**Computed elastic constant C44, volume per atom, elastic constant C13 and elastic constant C33 for crystals of space group R3m**

Below, 6 crystals of space group R3m with their elastic constant C44, volume per atom, elastic constant C13 and elastic constant C33, each value calculated at the PBE+D4 level in CP2K 2026.2.

| crystal | C44 (GPa) | volume per atom (Å³) | C13 (GPa) | C33 (GPa) |
|---|---|---|---|---|
| InSbSe3 | 14 | 25.877 | 23.6 | 41 |
| MgZnSe2 | 15 | 24.734 | 34.7 | 93 |
| BiSbSe3 | 32 | 27.345 | 27.3 | 51 |
| Al2AsP | 40 | 21.499 | 40.7 | 159 |
| ZnSiN2 | 75 | 10.556 | 90.9 | 368 |
| GaBP2 | 78 | 15.605 | 46.6 | 286 |

Of all entries, GaBP2 has the highest elastic constant C44, at 78 GPa. InSbSe3 has the lowest, at 14 GPa. Sorting by elastic constant C44 roughly sorts by elastic constant C33 as well, with a higher elastic constant C44 usually meaning a higher elastic constant C33.

The tendency breaks for BiSbSe3 and MgZnSe2. Although the elastic constant C44 of BiSbSe3 (32 GPa) is higher than that of MgZnSe2 (15 GPa), the elastic constant C33 of BiSbSe3 (51 GPa) is lower than that of MgZnSe2 (93 GPa). 3 of the crystals contain selenium. Their mean elastic constant C44 is 20 GPa, compared with 64 GPa for the rest.